## A computational survey of density of states near the Fermi level and defect formation energy in point defects in crystals that contain iridium

For 13 point defects in crystals that contain iridium, the density of states near the Fermi level and defect formation energy were determined by calculation. The method was r2SCAN and the code was VASP.

| crystal | crystal structure | defect | DOS within 0.4 eV of the Fermi level (states/eV per atom) | defect formation energy (eV) |
|---|---|---|---|---|
| IrRu | Cm | Ir-on-Ru antisite (site 4 of 5), cell of 30 atoms | 0.927 | 0.015 |
| La8Pt5Ir | I-4 | Ir-on-Pt antisite (site 2 of 2), cell of 28 atoms | 0.807 | 0.672 |
| VIr3 | Cu3Au type | Ir-on-V antisite, cell of 32 atoms | 0.672 | 3.380 |
| Al4CoIr2 | R-3m | Al interstitial, cell of 29 atoms | 0.419 | -0.399 |
| LaIr3Ge2 | P6/mmm | La vacancy, cell of 35 atoms | 0.382 | 4.668 |
| Al4CuIr | I422 | Cu-on-Ir antisite, cell of 24 atoms | 0.359 | 1.809 |
| TiIrO4 | Cmmm | H interstitial, cell of 25 atoms | 0.300 | -0.446 |
| IrSi2 | fluorite | Ir interstitial, cell of 49 atoms | 0.291 | 1.941 |
| IrWO5 | Amm2 | Li interstitial, cell of 29 atoms | 0.264 | -2.414 |
| Pt3IrSi4 | Pm | Si-on-Pt antisite (site 3 of 3), cell of 32 atoms | 0.233 | 3.374 |
| Ir4SiGe3 | R3 | Ge-on-Si antisite, cell of 32 atoms | 0.181 | 0.745 |
| Al2RhIr | P4/mmm | Al vacancy, cell of 31 atoms | 0.153 | 2.248 |
| Al2CuIr | Cmme | Cu vacancy, cell of 31 atoms | 0.078 | 0.724 |

The data provide no clear evidence of a correlation between the defect formation energy and the density of states near the Fermi level. For the Ir-on-V antisite in VIr3 and the Si-on-Pt antisite in Pt3IrSi4, the defect formation energy differs only slightly (3.380 eV versus 3.374 eV), while the density of states near the Fermi level differs clearly (0.672 states/eV per atom versus 0.233 states/eV per atom).

The defects considered are neutral, with formation energies referenced to exchange of atoms with the elemental phases.